Table of band gaps for crystals of space group C2

Calculations with PBE in Quantum ESPRESSO give the band gaps of the 18 crystals of space group C2 shown in the table. Structures had previously been relaxed with PBEsol. The column for mean atomic mass reflects the formula alone, not the calculations.

```
crystal      mean atomic mass (u)  band gap (eV)
TiSi3O8                      21.7            4.5
SiGeO4                       27.5            4.1
Si4GeSnO12                   27.5            3.8
ScInSi2O7                    29.8            3.7
LuScSi2O7                    35.3            4.9
LaYSi2O7                     36.0            4.9
Tc2N3F3                      36.6            0.0
HfSi2O6                      36.7            5.2
Li2TaNbO6                    38.4            3.8
AuAsP2O7                     40.5            2.1
Al8Cu3Rh                     42.5            0.0
TiVSi3Ge                     42.6            0.0
Y4N3F3                       45.5            1.7
YSc2In3N6                    50.6            1.7
AuAsP2S7                     50.8            0.9
Zr2Si3Ge                     56.6            0.0
AuAsP2Se7                    80.6            0.5
Ta2NbSi3Ge3                  84.1            0.0
```

The mean atomic mass broadly runs against the band gap: crystals whose band gap is larger mostly have a lower mean atomic mass. The tendency does not hold for HfSi2O6 and Si4GeSnO12: the band gap of HfSi2O6 is larger (5.2 eV against 3.8 eV), while its mean atomic mass is higher (36.7 u against 27.5 u). Y4N3F3 and Tc2N3F3 also depart from the tendency: Y4N3F3 has the larger band gap (1.7 eV against 0.0 eV), yet its mean atomic mass is higher (45.5 u against 36.6 u). The band gap averages 4.1 eV among the 9 crystals that contain oxygen and 0.5 eV among the rest.